We calculated the lattice parameter a and density of 8 crystals of the Cu3Au type with PW91, using Quantum ESPRESSO 7.5, and list them in the following table. Unlike the calculated columns, the mean atomic mass comes from the formula.

| crystal | a (Å) | mean atomic mass (u) | density (g/cm³) |
|---|---|---|---|
| La3Sn | 5.047 | 134 | 6.9 |
| LaSn3 | 4.809 | 124 | 7.4 |
| LaIn3 | 4.796 | 121 | 7.3 |
| CaSn3 | 4.761 | 99 | 6.1 |
| YIn3 | 4.654 | 108 | 7.1 |
| Mg3Sn | 4.492 | 48 | 3.5 |
| Pt3Sn | 4.063 | 176 | 17.4 |
| Pd3Sn | 4.042 | 109 | 11.0 |

Mg3Sn sits at the bottom of the density range with 3.5 g/cm³, and Pt3Sn at the top with 17.4 g/cm³. Crystals with a higher mean atomic mass tend to have a higher density as well. La3Sn runs against this trend: its mean atomic mass is higher than that of Pd3Sn (134 u against 109 u), yet its density is lower (6.9 g/cm³ against 11.0 g/cm³). Density is mean atomic mass over volume per atom, so the heavier atoms of La3Sn are more than offset by their larger volume per atom (32.1 Å³ against 16.5 Å³). For this reason La3Sn is less dense than Pd3Sn.